Crystals that contain zinc, mean nearest-neighbour distance, band gap and density from calculation

The table lists the calculated mean nearest-neighbour distance, band gap and density of 8 crystals that contain zinc, obtained with PBE in GPAW. Unlike the other quantities, the mean atomic mass is taken from the formula rather than calculated.

| crystal | mean nearest-neighbour distance (Å) | band gap (eV) | density (g/cm³) | mean atomic mass (u) |
|---|---|---|---|---|
| ZnHg2Se3 (I-4m2) | 2.61 | 0.000 | 6.9 | 117.25 |
| LaZnAg (P-6m2) | 2.93 | 0.000 | 7.2 | 104.05 |
| TaZn2 (cubic Laves) | 2.65 | 0.000 | 11.6 | 103.90 |
| Zn2TeSe (Pmc2_1) | 2.53 | 0.979 | 5.3 | 84.33 |
| MgZn5TeS5 (P3m1) | 2.40 | 0.000 | 4.0 | 53.26 |
| ZnSiAsP (R3m) | 2.35 | 0.000 | 3.9 | 49.84 |
| KZn4PO3 (P-6m2) | 2.10 | 0.501 | 4.3 | 42.18 |
| ZnO (P6_422) | 2.03 | 0.300 | 6.1 | 40.69 |

The mean nearest-neighbour distance ranges from 2.03 Å for ZnO to 2.93 Å for LaZnAg. Mean nearest-neighbour distance and mean atomic mass tend to rise together, a larger mean nearest-neighbour distance mostly going with a higher mean atomic mass. LaZnAg departs from this: its mean nearest-neighbour distance is larger than that of ZnHg2Se3 (2.93 Å against 2.61 Å), yet its mean atomic mass is lower (104.05 u against 117.25 u). PBE usually gives band gaps smaller than those measured.